Results for oxygen-doped crystals: substitution energy, distance to the site's neighbours and maximum atomic spin moment

You'll find 6 oxygen-doped crystals listed below together with their substitution energy, distance to the site's neighbours and maximum atomic spin moment, each calculated with PBEsol using VASP.

```
crystal  crystal structure                            defect  substitution energy (eV)  mean distance to neighbours (Å)  max. spin moment of an atom (μB)
BN                       –  O-doped, sheet, cell of 32 atoms                      1.66                             1.49                              0.07
CeP              rock salt         O-doped, cell of 32 atoms                     -2.04                             2.70                              0.44
CrN                 I4/mmm         O-doped, cell of 32 atoms                     -1.74                             2.12                              2.24
LiF              rock salt         O-doped, cell of 32 atoms                      4.62                             2.03                              0.67
AlB5N6                  R3         O-doped, cell of 48 atoms                      1.27                             1.57                              0.32
MnN            zinc blende         O-doped, cell of 32 atoms                     -0.78                             1.95                              1.88
```

O-doped LiF has the highest substitution energy in the table, at 4.62 eV, and O-doped CeP the lowest, at -2.04 eV. In most cases a larger distance to the site's neighbours goes with a lower substitution energy, although there are exceptions. The trend breaks down for O-doped LiF and O-doped AlB5N6. Although O-doped LiF has the larger distance to the site's neighbours of the two (2.03 Å and 1.57 Å), its substitution energy is higher than that of O-doped AlB5N6 (4.62 eV and 1.27 eV).